Crystals of space group R-3m and their minimum optical phonon frequency, maximum zone-centre phonon frequency without LO shift and volume per atom

Here we look at 6 crystals of space group R-3m. For each one, PBE calculations in Quantum ESPRESSO gave the minimum optical phonon frequency, maximum zone-centre phonon frequency without LO shift and volume per atom shown in the table.

| crystal | min. optical phonon at Γ (cm⁻¹) | max. phonon at Γ, no LO shift (cm⁻¹) | volume per atom (Å³) |
|---|---|---|---|
| Cs2IF | 38 | 127.78 | 41.7 |
| NaAgCl2 | 70 | 175.03 | 22.7 |
| RbNaF2 | 95 | 265.30 | 18.0 |
| K2CdSe2O6 | -46 | 777.00 | 17.0 |
| KYF4 | 87 | 434.37 | 16.5 |
| Al2PN | 179 | 477.47 | 12.1 |

Crystals with a higher maximum zone-centre phonon frequency without LO shift mostly have a smaller volume per atom. Not every pair follows this. For K2CdSe2O6 and KYF4 the maximum zone-centre phonon frequency without LO shift is 777.00 cm⁻¹ and 434.37 cm⁻¹, and the volume per atom is 17.0 Å³ and 16.5 Å³, so K2CdSe2O6 has the higher maximum zone-centre phonon frequency without LO shift but the larger volume per atom. Start with the extremes: the volume per atom is largest for Cs2IF, at 41.7 Å³, and smallest for Al2PN, at 12.1 Å³.

Since PBE usually gives volumes a bit larger than measured, its densities tend to be a bit too low. When a phonon frequency in the table is negative, it is really imaginary. The structure is then not stable in the form given.